How films with (010) faces differ in ionisation energy, electron affinity and minimum direct gap

Calculations with LDA in GPAW 26.7.0 give the ionisation energy, electron affinity and minimum direct gap of 9 films with (010) faces, collected in the table below. The structures themselves come from an earlier relaxation with PBE.

| crystal | crystal structure | film | ionisation energy (eV) | electron affinity (eV) | minimum direct gap (eV) |
|---|---|---|---|---|---|
| Ga4As3P(010) | Cm | 6.0 Å | 5.3 | 4.91 | 0.608 |
| LiBC5(010) | – | 12 Å, C at the surface | 5.3 | 5.00 | 1.118 |
| AlGa4P5(010) | Imm2 | 9.7 Å | 5.6 | 4.63 | 1.465 |
| Zr2SeO3(010) | – | 10 Å, Se at the surface | 6.7 | 5.02 | 1.850 |
| Ta2O5(010) | Pmmn | 19.7 Å | 6.0 | 5.05 | 1.851 |
| TiO2(010) | Pbca | 9.3 Å | 8.2 | 5.78 | 2.440 |
| ZrO2(010) | – | 10 Å, O at the surface | 7.4 | 4.39 | 3.145 |
| HfO2(010) | Pca2_1 | 15.2 Å | 7.4 | 3.96 | 3.494 |
| ZrHfO4(010) | P2_1/m | 7.2 Å | 6.3 | 2.81 | 3.557 |

On average, the ionisation energy comes to 7.0 eV for the 6 crystals that contain oxygen, and to 5.4 eV for the rest. Where the ionisation energy is higher, the minimum direct gap is mostly larger too. TiO2(010) and ZrHfO4(010) go against this tendency. TiO2(010) has the higher ionisation energy (8.2 eV against 6.3 eV), yet its minimum direct gap is smaller than that of ZrHfO4(010): 2.440 eV compared with 3.557 eV.